## Results for films with (010) faces that contain oxygen: mean nearest-neighbour distance and surface energy

This entry records the mean nearest-neighbour distance and surface energy of 18 films with (010) faces that contain oxygen. The values came from rigid-ion Morse calculations run in LAMMPS 22 Jul 2025.

| crystal | crystal structure | film | mean nearest-neighbour distance (Å) | surface energy (J/m²) |
|---|---|---|---|---|
| Zn2SnO4(010) | Pbam | 14.6 Å | 1.956 | 0.94 |
| MgZnO2(010) | Pmmn | 6.4 Å | 2.089 | 1.06 |
| SnO2(010) | Pbcn | 5.8 Å | 1.957 | 1.91 |
| TiO2(010) | Pbcn | 8.1 Å | 1.840 | 1.44 |
| GeSnO4(010) | P2_1/c | 9.3 Å | 1.849 | 2.08 |
| Ca3MnO4(010) | C2/m | 5.0 Å | 2.271 | 1.50 |
| Li2TiO3(010) | C2/c | 12.8 Å | 1.920 | 2.12 |
| ZrGeO4(010) | Cmmm | 6.7 Å | 1.907 | 2.03 |
| SiGeO4(010) | Cmmm | 12.4 Å | 1.778 | 1.85 |
| ZrTiO4(010) | P2_12_12 | 10.3 Å | 1.936 | 1.93 |
| TiSiO4(010) | Pmc2_1 | 15.3 Å | 1.646 | 1.74 |
| ZrO2(010) | P2_1/c | 7.9 Å | 2.052 | 3.82 |
| Li2O(010) | Pnma | 6.2 Å | 1.943 | 0.92 |
| Zn2SiO4(010) | Pbam | 14.0 Å | 1.844 | 1.62 |
| TiGeO4(010) | Cmmm | 16.3 Å | 1.877 | 1.74 |
| Mg3ZnO4(010) | C2/m | 6.0 Å | 2.019 | 1.98 |
| SrZnO2(010) | Pnma | 6.6 Å | 2.064 | 1.18 |
| MgZn2O3(010) | Imm2 | 19.4 Å | 1.950 | 1.28 |

The largest mean nearest-neighbour distance in the table was found for Ca3MnO4(010), at 2.271 Å. The smallest mean nearest-neighbour distance was that of TiSiO4(010), at 1.646 Å. No clear relation between the surface energy and the mean nearest-neighbour distance was seen in this table.